Calculated formation energy, mean nearest-neighbour distance and density of crystals of four elements

The table lists the formation energy, mean nearest-neighbour distance and density of 11 crystals of four elements, calculated with PBEsol in the unnamed plane-wave code. We take the mean atomic mass from the formula, not from the calculations.

```
crystal              formation energy (eV/atom)  mean nearest-neighbour distance (Å)  mean atomic mass (u)  density (g/cm³)
Ca3Au3Sb2P (P-6)                          -0.81                                2.771                109.52              8.3
HfZn3AlGa2 (P1)                           -0.18                                2.737                 77.29              7.3
Al3GaAs2P2 (P-1)                          -0.23                                2.363                 45.31              3.4
CdCo6Cu2Si3 (Cmmm)                        -0.27                                2.357                 56.45              8.4
Ba2Nb3PbO9 (P4/mmm)                       -2.66                                2.196                 60.30              7.5
TiWCN (P4/mmm)                            -0.69                                2.132                 64.43             10.9
BaNaTi2O6 (P4/mmm)                        -2.75                                2.120                 35.20              4.9
YAlGa6N8 (C2/m)                           -0.45                                2.044                 40.39              6.7
InNi2SbO6 (R3)                            -1.19                                2.017                 45.00              6.8
AlGa3AsN3 (Cm)                            -0.42                                2.007                 44.14              5.4
InCuC2O6 (R-3)                            -1.27                                1.473                 29.84              4.8
```

Of all entries, TiWCN reaches the highest density (10.9 g/cm³), while Al3GaAs2P2 shows the lowest (3.4 g/cm³). Where the density is higher, the mean atomic mass is mostly higher too. CdCo6Cu2Si3 departs from this tendency: its density is higher than that of HfZn3AlGa2 (8.4 g/cm³ against 7.3 g/cm³), yet its mean atomic mass is lower (56.45 u against 77.29 u). Although HfZn3AlGa2 has the heavier atoms, it has the lower density. The reason is the volume per atom: 17.5 Å³ for HfZn3AlGa2 against 11.1 Å³ for CdCo6Cu2Si3. The extra room more than offsets the extra mass. Likewise, YAlGa6N8 reaches a higher density than Al3GaAs2P2, 6.7 g/cm³ compared with 3.4 g/cm³, while its mean atomic mass is lower, with 40.39 u for YAlGa6N8 and 45.31 u for Al3GaAs2P2. Density equals the mean atomic mass over the volume per atom. For Al3GaAs2P2 the volume per atom is 22.1 Å³, for YAlGa6N8 it is 10.0 Å³, and this gap is large enough that Al3GaAs2P2 ends up less dense despite its heavier atoms. Ca3Au3Sb2P and CdCo6Cu2Si3 have nearly the same density (8.3 g/cm³ and 8.4 g/cm³) but clearly different values of the mean atomic mass (109.52 u and 56.45 u).